Lattice parameter a and formation energy of crystals of space group P2_13 that contain phosphorus

We calculated lattice parameter a and formation energy for 6 crystals of space group P2_13 that contain phosphorus with PBE, using VASP. The table gives the results.

| crystal | a (Å) | formation energy (eV/atom) |
|---|---|---|
| Sb2AsP | 7.757 | 0.28 |
| In2AsP | 7.423 | -0.11 |
| Ga2AsP | 6.897 | -0.22 |
| Al2AsP | 6.874 | -0.39 |
| BaNiP | 6.359 | -0.83 |
| NiSbP | 5.879 | -0.24 |

Crystals with a higher formation energy mostly have a larger lattice parameter a. NiSbP departs from this. Its formation energy is higher than that of Al2AsP (-0.24 eV/atom against -0.39 eV/atom), yet its lattice parameter a is smaller (5.879 Å against 6.874 Å). Of the crystals listed, Sb2AsP has the largest lattice parameter a (7.757 Å) and NiSbP the smallest lattice parameter a (5.879 Å). The series Al2AsP 6.874 Å, Ga2AsP 6.897 Å, In2AsP 7.423 Å varies one element down a group, and the lattice parameter a goes up with every step.